## Films that contain zinc: calculated electron affinity and minimum direct gap

In this example we consider 13 films that contain zinc. For each of them the electron affinity and minimum direct gap were calculated at the HSE06@PBE level using GPAW, and the results are collected in the following table. Before these calculations were made, the structures were relaxed with PBEsol.

| crystal | crystal structure | film | electron affinity (eV) | minimum direct gap (eV) |
|---|---|---|---|---|
| Mg3Zn2O5(010) | Immm | 6.4 Å | 2.39 | 4.116 |
| MgZnTe2(11-20) | P3m1 | 4.4 Å | 2.72 | 3.607 |
| Zn2TeSe(11-20) | R3m | 4.1 Å | 2.86 | 3.289 |
| MgZn3S4(11-20) | P3m1 | 5.7 Å | 2.96 | 4.047 |
| Mg5Zn3Hg2O10(11-20) | – | 8 Å, Hg at the surface | 2.99 | 3.471 |
| MgZnO2(11-20) | R3m | 4.9 Å | 3.16 | 3.923 |
| MgZnSe2(11-20) | – | 8 Å, Se at the surface | 3.32 | 3.383 |
| ZnSiCS(11-20) | R3m | 9.9 Å | 3.61 | 2.135 |
| MgZnHgS3(11-20) | P3m1 | 6.0 Å | 3.63 | 2.991 |
| Zn3HgS4(11-20) | P3m1 | 7.7 Å | 3.74 | 2.918 |
| ZnHgSeS(11-20) | R3m | 6.1 Å | 4.06 | 2.225 |
| ZnCdHgS3(11-20) | P3m1 | 8.0 Å | 4.15 | 2.425 |
| ZnCdO2(100) | Pmn2_1 | 10.2 Å | 5.01 | 2.170 |

The electron affinity ranges from 2.39 eV for Mg3Zn2O5(010) to 5.01 eV for ZnCdO2(100). There is a general tendency for the minimum direct gap to be smaller where the electron affinity is larger.

The trend does not hold for MgZnO2(11-20) and Zn2TeSe(11-20). Although the electron affinity of MgZnO2(11-20) is larger (3.16 eV compared with 2.86 eV), its minimum direct gap of 3.923 eV is larger than the 3.289 eV of Zn2TeSe(11-20). Averaged over the 7 crystals that contain magnesium, the electron affinity comes to 3.02 eV, compared with 3.90 eV for the others.